Computed work function and density of states near the Fermi level of films with (11-20) faces

The work function and density of states near the Fermi level of 13 films with (11-20) faces were calculated with PBEsol in SIESTA and are listed below. Before these calculations, the structures had been relaxed with r2SCAN.

\begin{tabular}{lrrrr}
\hline
crystal & crystal structure & film & work function (eV) & DOS within 0.2 eV of the Fermi level (states/eV per atom) \\
\hline
NbVC(11-20) & P3m1 & 4.5 Å & 3.183 & 0.88 \\
Ni2MoSi3(11-20) & R3m & 5.6 Å & 4.414 & 0.80 \\
NbS(11-20) & NiAs type & 9.8 Å & 3.867 & 0.77 \\
Al3Ni2(11-20) & P-3m1 & 4.0 Å & 4.388 & 0.70 \\
VMoN2(11-20) & P-6m2 & 5.6 Å & 4.074 & 0.70 \\
La2CoCuO6(11-20) & R-3 & 10.9 Å & 5.201 & 0.69 \\
VGe2(11-20) & P6\_222 & 6.3 Å & 4.077 & 0.63 \\
HfTiNbN3(11-20) & P3m1 & 4.6 Å & 3.261 & 0.58 \\
HfTaN2(11-20) & P-6m2 & 7.5 Å & 3.726 & 0.57 \\
V2SiC(11-20) & R-3m & 4.3 Å & 3.828 & 0.55 \\
AgSnBi(11-20) & R-3m & 4.5 Å & 4.186 & 0.54 \\
NiS(11-20) & R3m & 18.8 Å & 5.275 & 0.46 \\
Mo2O3(11-20) & R-3c & 9.3 Å & 4.000 & 0.27 \\
\hline
\end{tabular}

There is no clear relation between the density of states near the Fermi level and the work function of these crystals. VMoN2(11-20) and La2CoCuO6(11-20): density of states near the Fermi level 0.70 states/eV per atom and 0.69 states/eV per atom, work function 4.074 eV and 5.201 eV. Almost equal in the one, clearly apart in the other.